The Poisson's ratio, elastic constant C33 and minimum optical phonon frequency of 18 crystals that contain platinum were obtained from PET-OMat-S calculations performed with UPET and are collected in the table.

\begin{tabular}{lrrrr}
\hline
crystal & structure & Poisson's ratio & C33 (GPa) & min. optical phonon at Γ (cm⁻¹) \\
\hline
Ce2Pt3Ru3B4 & P6/mmm & 0.321 & 302 & 62 \\
MnPtTe2 & P-3m1 & 0.416 & 102 & 56 \\
Nb2Al3Pt & P6\_3/mmc & 0.242 & 306 & 79 \\
MnNi3Pt4 & P4mm & 0.312 & 222 & 85 \\
V2NiPtSi2 & R3m & 0.340 & 263 & 99 \\
TiAlPt2 & P4/mmm & 0.344 & 253 & 75 \\
YGaPt & P-62m & 0.353 & 112 & 74 \\
NiPtRu2 & P3m1 & 0.327 & 420 & 72 \\
MnPt & P4/mmm & 0.294 & 212 & 165 \\
SrPtSi3 & I4mm & 0.282 & 170 & 117 \\
LaMg2Pt9 & R-3m & 0.412 & 285 & 24 \\
NiPtTe2 & P-3m1 & 0.385 & 165 & 52 \\
Fe2Co3Pt3 & P4mm & 0.254 & 214 & 94 \\
TiPtRuW & P4mm & 0.369 & 229 & 94 \\
CuPtTe2 & P4/mmm & 0.404 & 178 & 19 \\
NiPd3PtSi5 & P4mm & 0.469 & 188 & 24 \\
PtBi & NiAs type & 0.370 & 198 & 63 \\
FeCoPt2 & R-3m & 0.284 & 334 & 54 \\
\hline
\end{tabular}

The extremes of the minimum optical phonon frequency are given by MnPt with 165 cm⁻¹ at the upper end and by CuPtTe2 with 19 cm⁻¹ at the lower end. Crystals with a higher minimum optical phonon frequency tend to have a lower Poisson's ratio. Not every pair fits. For TiPtRuW the minimum optical phonon frequency is 94 cm⁻¹ and the Poisson's ratio is 0.369. For FeCoPt2 they are 54 cm⁻¹ and 0.284. The Poisson's ratio of TiPtRuW is higher, although its minimum optical phonon frequency is higher. Averaged over the 3 crystals that contain tellurium, the minimum optical phonon frequency is 42 cm⁻¹. For the remaining crystals, the average is 79 cm⁻¹.